Crystals of space group P2_1/m that contain selenium: volume per atom, lattice parameter c and minimum direct gap

This entry lists 7 crystals of space group P2_1/m that contain selenium together with their volume per atom, lattice parameter c and minimum direct gap, which I obtained from PBE calculations in VASP.

| crystal | volume per atom (Å³) | c (Å) | minimum direct gap (eV) |
|---|---|---|---|
| LaAsSe3 | 26.12 | 7.0332 | 0.635 |
| ZrHfSe4 | 23.58 | 10.0162 | 0.742 |
| LaLuSe3 | 30.15 | 10.5070 | 1.462 |
| Pb2SeS | 28.55 | 10.5867 | 0.460 |
| HfTiSe4 | 22.21 | 10.6286 | 0.334 |
| ZrTiSe4 | 22.40 | 10.6605 | 0.336 |
| Sn2PbTe2Se | 31.92 | 11.0008 | 0.171 |

LaLuSe3 has the largest minimum direct gap in the table, 1.462 eV, and Sn2PbTe2Se the smallest, 0.171 eV. Where the lattice parameter c is larger, the minimum direct gap tends to be smaller, with some exceptions. Compare LaLuSe3 with LaAsSe3: the first has the larger lattice parameter c (10.5070 Å against 7.0332 Å) and still the larger minimum direct gap (1.462 eV against 0.635 eV). LaLuSe3 and HfTiSe4 are almost equal in lattice parameter c, at 10.5070 Å and 10.6286 Å. Their minimum direct gaps, 1.462 eV and 0.334 eV, are not.